We calculated the ionisation energy, minimum direct gap, electron affinity and surface energy of 10 films with (111) faces with PBE in GPAW 26.7.0, and the results are listed below.

| crystal | crystal structure | film | ionisation energy (eV) | minimum direct gap (eV) | electron affinity (eV) | surface energy (J/m²) |
|---|---|---|---|---|---|---|
| PbF2(111) | fluorite | 3.5 Å | 6.8 | 4.27 | 3.30 | 0.290 |
| SrF2(111) | fluorite | 16.9 Å | 7.7 | 6.43 | 1.35 | 0.337 |
| Cs2TeCl6(111) | Fm-3m | 18.7 Å | 6.1 | 2.85 | 3.36 | 0.048 |
| Cu2O(111) | Pn-3m | 10.0 Å | 4.8 | 0.49 | 4.36 | 0.739 |
| Li2Te(111) | antifluorite | 11.3 Å | 4.6 | 3.08 | 1.72 | 0.222 |
| Li2S(111) | antifluorite | 9.9 Å | 4.7 | 3.55 | 1.11 | 0.327 |
| Cs2SnI6(111) | Fm-3m | 20.9 Å | 5.7 | 0.40 | 5.30 | 0.041 |
| Cs2PbCl6(111) | Fm-3m | 18.8 Å | 7.0 | 1.51 | 5.44 | 0.051 |
| CdF2(111) | fluorite | 19.0 Å | 8.3 | 3.26 | 5.30 | 0.308 |
| TeS3(111) | Im-3m | 9.6 Å | 5.6 | 0.43 | 5.36 | -0.174 |

The electron affinity ranges from 1.11 eV for Li2S(111) up to 5.44 eV for Cs2PbCl6(111). A larger electron affinity mostly goes with a smaller minimum direct gap in this table, although the trend is not strict.

Cs2PbCl6(111) goes against this: its electron affinity is larger than that of Cs2SnI6(111) (5.44 eV against 5.30 eV), yet its minimum direct gap is larger (1.51 eV against 0.40 eV). With electron affinity values of 5.30 eV and 5.36 eV, CdF2(111) and TeS3(111) are hard to tell apart, but their minimum direct gap of 3.26 eV and 0.43 eV sets them clearly apart.